## Calculated electron affinity and minimum direct gap for films with (110) faces

Each row is one of 7 films with (110) faces. The columns give electron affinity and minimum direct gap. Every value was calculated with PBEsol, using Quantum ESPRESSO 7.5. Before these calculations, each structure was relaxed with PBE.

| crystal | crystal structure | film | electron affinity (eV) | minimum direct gap (eV) |
|---|---|---|---|---|
| SiGeO4(110) | C222_1 | 15.2 Å | 4.19 | 4.1 |
| CsI(110) | CsCl type | 16.5 Å | 1.70 | 3.3 |
| MgZnO2(110) | P4/mmm | 10.7 Å | 3.51 | 2.5 |
| ScB2N3(110) | C2/m | 7.6 Å | 2.85 | 2.2 |
| GaP(110) | zinc blende | 11.7 Å | 4.22 | 1.7 |
| CdTe(110) | – | 12 Å, Te at the surface | 4.13 | 1.2 |
| PbSe(110) | rock salt | 13.1 Å | 3.86 | 0.9 |

The largest electron affinity belongs to GaP(110), at 4.22 eV. The smallest belongs to CsI(110), at 1.70 eV. No clear trend links the minimum direct gap to the electron affinity here.